Using VASP at the PBEsol level, the basal-plane Drude plasma energy and Fermi velocity were worked out for 12 crystals of space group P3m1 that contain nitrogen, as the table shows.

| crystal | basal-plane Drude plasma energy (eV) | mean Fermi velocity (×10⁵ m/s) |
|---|---|---|
| TiNbN | 2.2 | 2.874 |
| ZrNbN | 2.6 | 3.297 |
| NbAlCN | 3.4 | 2.322 |
| TaSiN2 | 3.7 | 2.082 |
| TiCrN | 3.9 | 3.496 |
| CrWCN | 4.5 | 3.523 |
| WMoN2 | 4.6 | 3.745 |
| RuWN2 | 4.6 | 3.765 |
| TiMoN | 4.8 | 4.988 |
| TaVN | 4.9 | 4.734 |
| TiWN | 5.3 | 5.431 |
| NbMoN | 6.0 | 5.497 |

Broadly, the crystals with the higher basal-plane Drude plasma energies were also those with the higher Fermi velocities. Not every pair followed this tendency. TaSiN2 had the higher basal-plane Drude plasma energy (3.7 eV against 2.2 eV for TiNbN), yet its Fermi velocity was lower: 2.082 ×10⁵ m/s against 2.874 ×10⁵ m/s. The Fermi velocity ranged from 2.082 ×10⁵ m/s for TaSiN2 to 5.497 ×10⁵ m/s for NbMoN. Where only one element changed, moving down its group, the Fermi velocity went up steadily: TiCrN 3.496 ×10⁵ m/s, TiMoN 4.988 ×10⁵ m/s, TiWN 5.431 ×10⁵ m/s.